## Results for point defects in crystals that contain silicon: maximum shift of a host atom and defect formation energy

This section turns to 16 point defects in crystals that contain silicon, whose maximum shift of a host atom and defect formation energy were computed with PBE as implemented in VASP and are listed in the table that follows.

| crystal | crystal structure | defect | max. shift of a host atom (Å) | defect formation energy (eV) |
|---|---|---|---|---|
| SiO2 | Pna2_1 | O vacancy (site 2 of 2), cell of 23 atoms | 0.6 | 0.910 |
| Nb5Si3 | P6_3/mcm | Nb interstitial, cell of 33 atoms | 0.5 | 3.708 |
| Si | Cmcm | Si vacancy (site 1 of 3), cell of 35 atoms | 0.4 | 3.506 |
| Si3Ge3Sn | Imm2 | Sn vacancy (next to 2 Ge and 2 Si), cell of 27 atoms | 0.4 | 2.446 |
| Si4GeC3 | P-43m | Si-on-C antisite, cell of 32 atoms | 0.3 | 0.581 |
| WMoSi4 | Pmmn | B interstitial, cell of 25 atoms | 0.3 | 3.001 |
| Si5SnC6 | P3m1 | C-on-Si antisite (site 4 of 5), cell of 36 atoms | 0.3 | 4.012 |
| ZrPtSi | Pnma | Si-on-Pt antisite, cell of 24 atoms | 0.2 | 2.147 |
| CoNiSi4 | P4/mmm | Ni vacancy, cell of 23 atoms | 0.2 | 2.515 |
| Si5GeN8 | Pm | Si vacancy (site 1 of 5), cell of 27 atoms | 0.2 | 11.218 |
| WSi2 | P6_222 | Si vacancy, cell of 26 atoms | 0.2 | 0.629 |
| Pt4Si3Ge3 | P-6m2 | Ge vacancy (7-fold site), cell of 29 atoms | 0.2 | 0.647 |
| Si3Ge3N8 | C2 | Ge vacancy (site 1 of 2), cell of 27 atoms | 0.2 | 7.738 |
| Si2GeN4 | Pm | Ge vacancy (site 2 of 2), cell of 27 atoms | 0.2 | 8.702 |
| SiC | wurtzite | Li interstitial, cell of 37 atoms | 0.1 | 3.147 |
| ZrHfCu2Si4 | P4mm | Si vacancy (site 3 of 3), cell of 31 atoms | 0.0 | 2.216 |

- In this table, the defect formation energy and the maximum shift of a host atom do not appear to be related in any clear way.
- Averaging the defect formation energy separately gives 9.219 eV for the 3 crystals that contain nitrogen and 2.267 eV for the rest of the table.
- The highest defect formation energy in the table is found for the Si vacancy in Si5GeN8, namely 11.218 eV, and the lowest for the Si-on-C antisite in Si4GeC3, namely 0.581 eV.

All defects are treated as neutral, with their energies given for the exchange of atoms with the pure elements.